The table below gives the mean nearest-neighbour distance, elastic constant C12, elastic constant C11 and elastic constant C44 of 6 crystals that contain molybdenum, calculated with PET-MAD-S 1.6+D3(BJ) in UPET.

| crystal | mean nearest-neighbour distance (Å) | C12 (GPa) | C11 (GPa) | C44 (GPa) |
|---|---|---|---|---|
| CaMoN2 (P6_3/mmc) | 2.195 | 153.61 | 435 | 163.33 |
| MoS2 (R3m) | 2.404 | 72.13 | 242 | 16.29 |
| NaLiHfMoO6 (R3) | 1.960 | 51.79 | 182 | 50.53 |
| MoAsBr (R3m) | 2.555 | 50.69 | 167 | 9.30 |
| MoTeSe (R3m) | 2.598 | 27.55 | 151 | 16.78 |
| Mo4Te3Se5 (P3m1) | 2.580 | 23.23 | 152 | 12.15 |

The mean nearest-neighbour distance ranges from 1.960 Å for NaLiHfMoO6 to 2.598 Å for MoTeSe. Crystals with a larger mean nearest-neighbour distance tend, on the whole, to have a lower elastic constant C11. For CaMoN2 and NaLiHfMoO6 the tendency is reversed. The mean nearest-neighbour distance is 2.195 Å for CaMoN2 and 1.960 Å for NaLiHfMoO6, while the elastic constant C11 is 435 GPa and 182 GPa, so that the elastic constant C11 of CaMoN2 is higher despite its larger mean nearest-neighbour distance.